**Calculated shear modulus and elastic constant C11 of crystals of two elements**

This exercise uses 8 crystals of two elements. Their shear modulus and elastic constant C11 come from calculations with LDA in VASP. Note the mean atomic mass column. It is taken from the formula, not from the calculations.

| crystal | structure | shear modulus (GPa) | mean atomic mass (u) | C11 (GPa) |
|---|---|---|---|---|
| HfO2 | P4_2/nmc | 93.4 | 70.2 | 431.3 |
| SrO | NiAs type | 52.6 | 51.8 | 165.8 |
| RhW | WC type | 122.2 | 143.4 | 466.2 |
| LiPt7 | Fm-3m | 100.3 | 171.6 | 371.1 |
| KH | rock salt | 12.6 | 20.1 | 39.9 |
| Ag3Hg | Cu3Au type | 30.5 | 131.1 | 149.2 |
| GeSe | R3m | 37.8 | 75.8 | 128.3 |
| SiC | wurtzite | 189.7 | 20.0 | 517.4 |

SiC has the highest shear modulus in the table, 189.7 GPa. The lowest shear modulus belongs to KH, with 12.6 GPa. Crystals with a higher shear modulus mostly have a higher elastic constant C11 as well. The trend has exceptions. One is LiPt7. Its shear modulus is 100.3 GPa, above the 93.4 GPa of HfO2. But its elastic constant C11, 371.1 GPa, is lower than the 431.3 GPa of HfO2.